Calculations with rev-vdW-DF2, run in VASP, provide the density, mean nearest-neighbour distance and band gap of the 9 crystals that contain lead below.

| crystal | structure | density (g/cm³) | mean nearest-neighbour distance (Å) | band gap (eV) |
|---|---|---|---|---|
| Pb2TeSe | Pmn2_1 | 8.015 | 3.0897 | 0.5 |
| Pb8Te3Se4S | Pm | 7.955 | 3.0460 | 0.3 |
| Pb8Te2Se5S | Pm | 7.962 | 3.0263 | 0.3 |
| Sn2Pb2Te3Se | Pm | 7.189 | 2.9584 | 0.4 |
| SnPb3S4 | Pm | 6.906 | 2.9062 | 0.0 |
| WPbSeS3 | P3m1 | 7.199 | 2.5954 | 0.0 |
| Ba3PbO4 | Amm2 | 6.930 | 2.5361 | 1.9 |
| Hf4Ge3Pb4C5 | P3m1 | 9.034 | 2.3642 | 0.0 |
| MgPb3O4 | P4mm | 7.875 | 2.2226 | 1.7 |

With densities of 7.955 g/cm³ and 7.875 g/cm³, Pb8Te3Se4S and MgPb3O4 are close in density. Their band gaps, 0.3 eV and 1.7 eV, are not. No clear pattern connects the densities in this table with the band gaps. Averaged over the 4 crystals that contain sulfur, the band gap is 0.1 eV. The remaining crystals average 0.9 eV. Such calculations do not reveal whether each of these crystals can be made. A few of them exist only on paper.